# Crystals that contain oxygen: band gap and mean nearest-neighbour distance

The table lists the band gap and mean nearest-neighbour distance of 13 crystals that contain oxygen. All values were calculated with r2SCAN in VASP.

| crystal | structure | band gap (eV) | mean nearest-neighbour distance (Å) |
|---|---|---|---|
| V2O5 | I4/mmm | 0.00 | 1.78 |
| Al5BO | C2 | 0.00 | 1.97 |
| Cd3HgO4 | Pm-3m | 0.00 | 2.38 |
| SnPbO2 | R3m | 1.50 | 2.20 |
| HfSnO4 | P2_1/c | 3.33 | 2.06 |
| ZnCuO2 | I4_1/amd | 0.00 | 2.05 |
| Ag2SeO4 | Fddd | 0.79 | 1.86 |
| TiVW2O8 | Cmm2 | 0.00 | 1.93 |
| Li3NbO4 | I-42m | 5.84 | 1.90 |
| HfSO | P2_13 | 3.28 | 2.23 |
| BaSrHfVO6 | F-43m | 0.00 | 2.13 |
| W2MoTeO12 | Pmmm | 0.46 | 1.89 |
| Hf3TiO8 | Pmmm | 2.04 | 2.13 |

A similar mean nearest-neighbour distance does not mean a similar band gap. HfSnO4 and ZnCuO2 have 2.06 Å and 2.05 Å for mean nearest-neighbour distance. For band gap they have 3.33 eV and 0.00 eV. There is no clear trend between mean nearest-neighbour distance and band gap in this set of crystals. 3 crystals in the table contain vanadium. Their mean band gap is 0.00 eV. The other crystals have a mean band gap of 1.72 eV. Not all of these crystals may be possible to make. Calculations like these cannot tell. Some exist only on paper.